The table holds 9 chlorine-doped crystals. It lists their change in volume per atom, distance to the site's neighbours and maximum gap near the Fermi level. VASP was used to compute these with PBEsol.

| crystal | crystal structure | defect | change in volume (%) | mean distance to neighbours (Å) | max. gap near the Fermi level (eV) |
|---|---|---|---|---|---|
| Ag2S | Cmcm | Cl-doped, −2.4% biaxial strain in the (001) plane, cell of 24 atoms | 5.255 | 2.813 | 0.5 |
| Mg3Te2S | P3m1 | Cl-doped, cell of 24 atoms | -1.524 | 2.674 | 1.4 |
| Li3NbS4 | P-43m | Cl-doped, cell of 32 atoms | 0.079 | 2.626 | 2.6 |
| Nb4Ag2O11 | R3c | Cl-doped, cell of 34 atoms | 3.631 | 2.580 | 2.0 |
| Al2CS | R3m | Cl-doped, cell of 28 atoms | 0.287 | 2.522 | 0.7 |
| LaTaO4 | Cmc2_1 | Cl-doped, cell of 24 atoms | 4.550 | 2.494 | 3.1 |
| MgZnO2 | Cm | Cl-doped, cell of 36 atoms | 4.233 | 2.415 | 1.8 |
| TiO2 | P6_222 | Cl-doped, cell of 27 atoms | 2.127 | 2.361 | 3.4 |
| MgSiO3 | C2/m | Cl-doped, cell of 30 atoms | 3.727 | 2.228 | 2.9 |

Cl-doped TiO2 has the largest maximum gap near the Fermi level in the table, at 3.4 eV. Cl-doped Ag2S has the smallest, at 0.5 eV. Crystals with a larger distance to the site's neighbours mostly have a smaller maximum gap near the Fermi level. This is a tendency, not a strict rule. An exception: Cl-doped Li3NbS4 has a distance to the site's neighbours of 2.626 Å, above the 2.522 Å of Cl-doped Al2CS. Its maximum gap near the Fermi level, 2.6 eV, is larger than the 0.7 eV of Cl-doped Al2CS. 4 crystals contain sulfur. Their mean maximum gap near the Fermi level is 1.3 eV. The mean for the others is 2.6 eV.